Calculated density of states near the Fermi level and Fermi velocity for crystals that contain tin

Using Elk 10.4.9 with WC, the density of states near the Fermi level and Fermi velocity were calculated for 16 crystals that contain tin. The table shows the results. Before these calculations, the structures had been relaxed with another method, PBEsol.

| crystal | structure | DOS within 0.2 eV of the Fermi level (states/eV per atom) | mean Fermi velocity (×10⁵ m/s) |
|---|---|---|---|
| NiPt2Sn | P4/mmm | 0.396 | 2.37 |
| Pt3Sn | Cu3Au type | 0.308 | 3.12 |
| HfNiSn | half-Heusler | 0.798 | 4.69 |
| HfPdSn | half-Heusler | 0.695 | 5.64 |
| GeSn2Pb | Pmm2 | 0.151 | 6.11 |
| LiRh2Sn | Heusler | 0.304 | 7.29 |
| AgAu2Sn | P-6m2 | 0.509 | 7.55 |
| LiPd2Sn | Heusler | 0.396 | 8.66 |
| PtSn2 | fluorite | 0.341 | 9.02 |
| GeSn | NiAs type | 0.512 | 9.82 |
| InCuSn | I4mm | 0.419 | 10.73 |
| SnH2 | I4/mmm | 0.222 | 10.77 |
| GaCuSn | I4mm | 0.396 | 11.30 |
| AuSn | NiAs type | 0.327 | 11.50 |
| AlCuSn | I4mm | 0.372 | 11.58 |
| CuSn | NiAs type | 0.310 | 11.82 |

The density of states near the Fermi level ranges from 0.151 states/eV per atom for GeSn2Pb to 0.798 states/eV per atom for HfNiSn. Sorting by Fermi velocity does not bring the density of states near the Fermi level into any recognisable order for this set.